### A table of volume per atom and band gap for crystals of space group Pnma

The table below lists the volume per atom and band gap of 16 crystals of space group Pnma, calculated with WC in SIESTA 5.4.2.

| crystal | volume per atom (Å³) | band gap (eV) |
|---|---|---|
| CaF2 | 12.1 | 7.771 |
| CaCl2 | 22.0 | 5.001 |
| PbF2 | 15.8 | 4.131 |
| KBaI3 | 47.0 | 4.061 |
| PbCO3 | 13.3 | 3.092 |
| HfPbO3 | 13.8 | 2.637 |
| PbI2 | 36.7 | 2.175 |
| MgH2 | 8.2 | 1.846 |
| LiO | 8.3 | 1.801 |
| SnS | 23.9 | 0.609 |
| TiRuSi | 14.3 | 0.000 |
| TiNiSi | 12.9 | 0.000 |
| Pt2Si | 14.6 | 0.000 |
| NiSi | 11.9 | 0.000 |
| TiPtSi | 14.7 | 0.000 |
| CuAsS | 19.3 | 0.000 |

Compare the band gap and volume per atom columns: no clear pattern links them. With 4.131 eV and 4.061 eV, PbF2 and KBaI3 are close in band gap, yet their volume per atom is quite different, 15.8 Å³ and 47.0 Å³.